**Results for crystals that contain platinum: density and volume per atom**

This table collects our GFN1-xTB results for the density and volume per atom of 13 crystals that contain platinum. We run all calculations in tblite.

| crystal | density (g/cm³) | volume per atom (Å³) |
|---|---|---|
| Pt7Sb (Fm-3m) | 19.48 | 15.85 |
| LiPt8 (I4/mmm) | 18.54 | 15.60 |
| PtRu11 (Pmm2) | 12.55 | 14.41 |
| Pt5Se4 (P2_1/c) | 12.16 | 19.60 |
| Pt2SeS (P4/mmm) | 11.66 | 17.84 |
| PtSe (P4_2/m) | 11.48 | 19.81 |
| Pt2SeS (P4_2) | 11.09 | 18.75 |
| PtS (P4_2/m) | 10.60 | 17.79 |
| Pt3TeSe4S (Cm) | 9.98 | 19.61 |
| Pt2Se3S (C2/m) | 9.75 | 18.71 |
| PdPt3Se8 (R-3) | 9.24 | 19.83 |
| Co3PtSi4 (Pm) | 7.53 | 13.34 |
| Co6NiPtSi8 (R3) | 7.13 | 12.11 |

The density does not follow the volume per atom in any clear way in this set. Density equals the mean atomic mass divided by the volume per atom. With the mass in u and the volume in Å³, multiplying by 1.6605 gives g/cm³. Co6NiPtSi8 gives the smallest volume per atom we find in this table, 12.11 Å³, while PdPt3Se8 gives the largest volume per atom, 19.83 Å³. The 7 crystals that contain selenium have a mean volume per atom of 19.16 Å³, the others one of 14.85 Å³.